What follows is a table of volume per atom and minimum optical phonon frequency for 6 crystals of two elements, computed with PBEsol in VASP.

| crystal | volume per atom (Å³) | min. optical phonon at Γ (cm⁻¹) |
|---|---|---|
| RhB (NiAs type) | 9.97 | 215 |
| FeAs2 (Pnnm) | 14.70 | 128 |
| YbSi (Cmcm) | 22.33 | 84 |
| TiPt (Pmma) | 15.09 | 71 |
| SiS2 (P3_121) | 20.99 | 58 |
| LaGa6 (Pm-3m) | 28.06 | -64 |

The volume per atom is largest for LaGa6 (28.06 Å³) and smallest for RhB (9.97 Å³). The volume per atom and the minimum optical phonon frequency mostly move in opposite directions here, with a larger volume per atom usually meaning a lower minimum optical phonon frequency. Compare YbSi with TiPt: the volume per atom is 22.33 Å³ for YbSi and 15.09 Å³ for TiPt, so YbSi has the larger volume per atom. Even so, its minimum optical phonon frequency of 84 cm⁻¹ is higher than the 71 cm⁻¹ of TiPt.

One point about the table: the negative entries are imaginary frequencies, written with a minus sign. If any are present, the structure is not stable in its current form.